The table below collects the density, formation energy and lattice parameter a for 9 crystals of space group R32 that contain selenium, computed with PBEsol in VASP. Mean atomic mass is different: there is no calculation behind it, just the chemical formula.

```
crystal      density (g/cm³)  formation energy (eV/atom)  mean atomic mass (u)  a (Å)
YAlSe3                 4.846                      −1.247                 70.56   6.79
Mg3Zn3Se4O2            4.399                      −0.936                 51.41   7.29
Mg3Zn3Se5O             4.405                      −0.908                 56.66   7.31
NaLiTa2Se6             6.310                      −0.696                 86.57   6.85
AlInSe3                5.497                      −0.623                 75.74   6.67
AlGaSe3                5.317                      −0.608                 66.72   6.44
Fe4Se3S3               6.356                      −0.441                 55.65   5.79
GaInSe3                5.989                      −0.429                 84.29   6.71
Ni3Se2                 7.632                      −0.313                 66.80   5.94
```

Nothing in the table has a lattice parameter a above that of Mg3Zn3Se5O, 7.31 Å, or below that of Fe4Se3S3, 5.79 Å. There's a trend here: go to a larger lattice parameter a and the formation energy tends to be lower.

One exception is Mg3Zn3Se5O against YAlSe3: Mg3Zn3Se5O has the larger lattice parameter a (7.31 Å against 6.79 Å), yet its formation energy is higher, −0.908 eV/atom against −1.247 eV/atom. Now YAlSe3 and NaLiTa2Se6 are almost equal in lattice parameter a, 6.79 Å and 6.85 Å, yet their formation energy differs clearly, −1.247 eV/atom against −0.696 eV/atom.